### Volume per atom, minimum direct gap, density and effective electron mass in crystals of space group I-42d

The table lists the volume per atom, minimum direct gap, density and effective electron mass of 15 crystals of space group I-42d. All values were calculated with PBE in VASP.

| crystal | volume per atom (Å³) | minimum direct gap (eV) | density (g/cm³) | electron mass (mₑ) |
|---|---|---|---|---|
| Zn2SiO4 | 11.81 | 2.72 | 4.48 | 0.33 |
| ZnBeSe2 | 20.26 | 2.41 | 4.76 | 0.17 |
| TiSn2N4 | 14.77 | 1.31 | 5.48 | 0.45 |
| MgSiAs2 | 24.08 | 1.26 | 3.49 | 0.36 |
| CdSiAs2 | 24.79 | 0.38 | 4.86 | 0.04 |
| ZnSiSb2 | 28.39 | 0.31 | 4.93 | 0.02 |
| MgSiP2 | 21.16 | 1.37 | 2.24 | 0.36 |
| ScCuS2 | 21.24 | 1.37 | 3.37 | 1.04 |
| Hf2SiN4 | 12.44 | 1.74 | 8.41 | 0.56 |
| ScCuSe2 | 24.78 | 1.32 | 4.46 | 1.23 |
| InAgS2 | 25.23 | 0.34 | 4.72 | 0.08 |
| InBN2 | 9.81 | 1.79 | 6.50 | 0.30 |
| AlAgSe2 | 25.27 | 1.11 | 4.81 | 0.13 |
| AgBO2 | 9.48 | 1.59 | 6.60 | 0.47 |
| ScInN2 | 15.34 | 2.25 | 5.08 | 0.47 |

ZnSiSb2 has the largest volume per atom in the table, 28.39 Å³. AgBO2 has the smallest volume per atom, 9.48 Å³. The volume per atom and the minimum direct gap tend to move in opposite directions. A larger volume per atom usually comes with a smaller minimum direct gap. Not every pair fits. For ZnBeSe2 the volume per atom is 20.26 Å³ and the minimum direct gap is 2.41 eV. For AgBO2 they are 9.48 Å³ and 1.59 eV. The minimum direct gap of ZnBeSe2 is larger, although its volume per atom is larger. Likewise, the volume per atom of MgSiP2, 21.16 Å³, is larger than that of TiSn2N4, 14.77 Å³. The minimum direct gap of MgSiP2 is larger, however: 1.37 eV compared with 1.31 eV.